**Computed values of density of states near the Fermi level and Fermi velocity for crystals that contain carbon**

The table below lists the density of states near the Fermi level and Fermi velocity of 10 crystals that contain carbon, calculated with PBEsol in GPAW 26.7.0. All calculations start from geometries relaxed with PBE. The mean atomic mass is derived from the formula alone and does not come from the calculations.

```
crystal          DOS within 0.2 eV of the Fermi level (states/eV per atom)  mean atomic mass (u)  mean Fermi velocity (×10⁵ m/s)
HfSiSnC (P3m1)                                                         0.6                  84.3                             2.8
NbSiC2 (P3m1)                                                          0.6                  36.3                             3.0
TaSiC2 (R3m)                                                           0.4                  58.3                             3.6
TiWC (R3m)                                                             0.7                  81.2                             2.6
ZrTaC2 (P4/mmm)                                                        0.3                  74.0                             7.3
TaVC2 (R-3m)                                                           0.4                  64.0                             4.9
WSnC2 (P3m1)                                                           0.3                  81.6                             5.2
ZrSiSnC (Pmm2)                                                         0.7                  62.5                             3.3
HfTaSiC (R3m)                                                          0.6                  99.9                             4.2
TaVC2 (P4/mmm)                                                         0.5                  64.0                             5.2
```

On the whole, the density of states near the Fermi level is lower where the Fermi velocity is higher, though the tendency is not strict. The tendency does not hold for ZrSiSnC and HfSiSnC. Although the Fermi velocity of ZrSiSnC is higher (3.3 ×10⁵ m/s, compared with 2.8 ×10⁵ m/s), its density of states near the Fermi level of 0.7 states/eV per atom is higher than the 0.6 states/eV per atom of HfSiSnC.